Table of density and mean nearest-neighbour distance for crystals that contain arsenic

Below you find the density and mean nearest-neighbour distance of 10 crystals that contain arsenic. None of these values were measured. They were calculated with MACE-MPA-0 in MACE. The mean atomic mass was not computed by the program. It is simply worked out from the formula. Not every crystal here has been made. Some exist only on paper, and calculations of this kind cannot tell us which ones can be.

| crystal | density (g/cm³) | mean atomic mass (u) | mean nearest-neighbour distance (Å) |
|---|---|---|---|
| Ba3Cd2As4 (C2/m) | 5.7 | 104.06 | 2.92 |
| Ta2Nb3As5 (C2/m) | 9.1 | 101.52 | 2.59 |
| SrPd2As2 (P4/nmm) | 7.3 | 90.06 | 2.72 |
| SrRu2As2 (I4/mmm) | 7.2 | 87.92 | 2.63 |
| AlGaIn3As2P3 (Pm) | 4.5 | 68.39 | 2.51 |
| Al3Ga4InAs8 (R3m) | 4.6 | 67.13 | 2.49 |
| Au2SbAsO8 (C2) | 5.5 | 59.88 | 1.86 |
| Mn2AsCl (P-6m2) | 4.7 | 55.06 | 2.61 |
| Al3Ga3AsP5 (P3m1) | 3.4 | 43.33 | 2.39 |
| B6As3P2N (P3m1) | 4.2 | 30.47 | 1.93 |

The mean nearest-neighbour distance and the mean atomic mass tend to move together. Where the mean nearest-neighbour distance is larger, the mean atomic mass is usually higher too. A few crystals may not follow this. Not every crystal follows this trend. Compare SrRu2As2 with Ta2Nb3As5. SrRu2As2 has the larger mean nearest-neighbour distance of the two, 2.63 Å against 2.59 Å. Yet its mean atomic mass is lower, 87.92 u against 101.52 u. SrRu2As2 and Mn2AsCl make an instructive pair. The mean nearest-neighbour distance is 2.63 Å for SrRu2As2 and 2.61 Å for Mn2AsCl. The mean atomic mass, however, is 87.92 u for SrRu2As2 and 55.06 u for Mn2AsCl.